For 7 crystals that contain iodine, the density, band gap and volume per atom are given in the following table. The values were obtained from calculations with PW91 in SIESTA.

| crystal | density (g/cm³) | band gap (eV) | volume per atom (Å³) |
|---|---|---|---|
| NaI (CsCl type) | 3.8 | 2.348 | 32.622 |
| Cs2HgPdI5Cl (Fmm2) | 5.0 | 0.739 | 41.684 |
| Cs2HgPdI6 (I4/mmm) | 5.1 | 0.591 | 43.603 |
| SrI2 (fluorite) | 4.3 | 3.432 | 43.633 |
| KCaI3 (P4/mbm) | 3.4 | 3.768 | 44.709 |
| KSrI3 (P4/mbm) | 3.4 | 3.588 | 49.603 |
| KBaI3 (P4/mbm) | 3.3 | 3.478 | 55.486 |

Of all crystals in the table, Cs2HgPdI6 has the highest density, 5.1 g/cm³, while KBaI3 has the lowest density, 3.3 g/cm³. It can be seen that band gap and density mostly run in opposite directions: the crystals with a larger band gap usually have a lower density. Not all crystals follow the trend, as KCaI3 and KBaI3 show. The band gap is larger for KCaI3 (3.768 eV versus 3.478 eV), but the density of KCaI3, 3.4 g/cm³, is higher than that of KBaI3, 3.3 g/cm³.

A band gap from PW91 is usually smaller than the measured band gap of the same crystal.